The table lists the density of states near the Fermi level and surface energy of 9 films with (110) faces that contain palladium, calculated with PBE in CP2K.

| crystal | crystal structure | film | DOS within 0.2 eV of the Fermi level (states/eV per atom) | surface energy (J/m²) |
|---|---|---|---|---|
| PdIr(110) | P4/mmm | 5.8 Å | 1.70 | 2.2 |
| Fe2CoPd(110) | P4/mmm | 7.8 Å | 0.81 | 2.0 |
| Ti3CoPd2Ge3(110) | Amm2 | 3.5 Å | 0.92 | 1.7 |
| Pd(110) | fcc | 9.7 Å | 2.40 | 1.7 |
| HfPd2(110) | I4/mmm | 7.3 Å | 0.56 | 1.5 |
| PdPtSi(110) | half-Heusler | 4.1 Å | 0.43 | 1.3 |
| AuPd(110) | P4/nmm | 8.1 Å | 1.04 | 1.3 |
| InAuPdPt(110) | Pmm2 | 9.5 Å | 0.39 | 0.9 |
| NiPdSiGe(110) | Pmm2 | 7.0 Å | 0.37 | 0.8 |

NiPdSiGe(110) marks the lower end of the density of states near the Fermi level values with 0.37 states/eV per atom, and Pd(110) the upper end with 2.40 states/eV per atom. The table shows a tendency for the density of states near the Fermi level to increase along with the surface energy. Fe2CoPd(110) departs from this tendency: its surface energy is higher than that of AuPd(110) (2.0 J/m² against 1.3 J/m²), yet its density of states near the Fermi level is lower (0.81 states/eV per atom against 1.04 states/eV per atom).